### Results for crystals of space group P6_3mc: band gap, density and mean nearest-neighbour distance

Using VASP 6.6.1 and TPSS, we obtained the band gap, density and mean nearest-neighbour distance of 7 crystals of space group P6_3mc, listed in the table that follows. The mean atomic mass in the table is not a calculated quantity. It follows directly from the chemical formula.

| crystal | band gap (eV) | mean atomic mass (u) | density (g/cm³) | mean nearest-neighbour distance (Å) |
|---|---|---|---|---|
| GePb3C2 | 0.000 | 119.71 | 8.4 | 2.4066 |
| ScAuGe | 0.000 | 104.85 | 9.3 | 2.6839 |
| SiSn | 0.408 | 73.40 | 4.4 | 2.6118 |
| MgSe | 2.825 | 51.64 | 3.2 | 2.5895 |
| NbSiC2 | 0.000 | 36.25 | 4.8 | 1.9634 |
| TiSi2C3 | 1.085 | 23.34 | 3.4 | 1.9163 |
| MgO | 3.574 | 20.15 | 2.8 | 1.9844 |

The mean nearest-neighbour distance and the mean atomic mass largely go together in this set: a larger mean nearest-neighbour distance usually comes with a higher mean atomic mass. Compare SiSn and GePb3C2. SiSn has the larger mean nearest-neighbour distance, 2.6118 Å against 2.4066 Å, yet the mean atomic mass of SiSn, at 73.40 u, is lower than the 119.71 u of GePb3C2. Of all the entries, ScAuGe reaches the largest mean nearest-neighbour distance (2.6839 Å), while TiSi2C3 has the smallest mean nearest-neighbour distance (1.9163 Å).